# Results for point defects in crystals that contain germanium: maximum shift of a host atom and density of states near the Fermi level

In the table, calculated values of the maximum shift of a host atom and density of states near the Fermi level are given for 8 point defects in crystals that contain germanium. The calculations were performed with the unnamed code at the rVV10 level.

```
crystal      crystal structure                                                defect  max. shift of a host atom (Å)  DOS within 0.4 eV of the Fermi level (states/eV per atom)
Sc2GeTe2Se2                R3m  Sc vacancy (next to 3 Se and 3 Te), cell of 27 atoms                           0.59                                                       0.28
GaGe3BiTe6                  Cm            Te vacancy (site 5 of 6), cell of 32 atoms                           0.43                                                       0.36
Ge2SnSb2Te6                R3m            Te vacancy (site 6 of 6), cell of 32 atoms                           0.41                                                       0.34
GaGe2SbTe5                P3m1    Sb-on-Te antisite (next to 3 Ga), cell of 36 atoms                           0.40                                                       0.26
GeSn5C4                    R3m            Sn vacancy (site 5 of 5), cell of 29 atoms                           0.33                                                       0.26
Ge3Bi2Te6                  R3m            Ge vacancy (site 2 of 3), cell of 32 atoms                           0.20                                                       0.24
InGe2SbTe5                P3m1     Sb-on-Te antisite (site 5 of 5), cell of 36 atoms                           0.12                                                       0.33
Ga2GeSb2Te7               P3m1     Te-on-Sb antisite (site 2 of 2), cell of 36 atoms                           0.07                                                       0.44
```

From the values obtained, no clear connection between the maximum shift of a host atom and the density of states near the Fermi level is found. A mean density of states near the Fermi level of 0.35 states/eV per atom is obtained for the 3 crystals that contain gallium, compared with 0.29 states/eV per atom for the rest.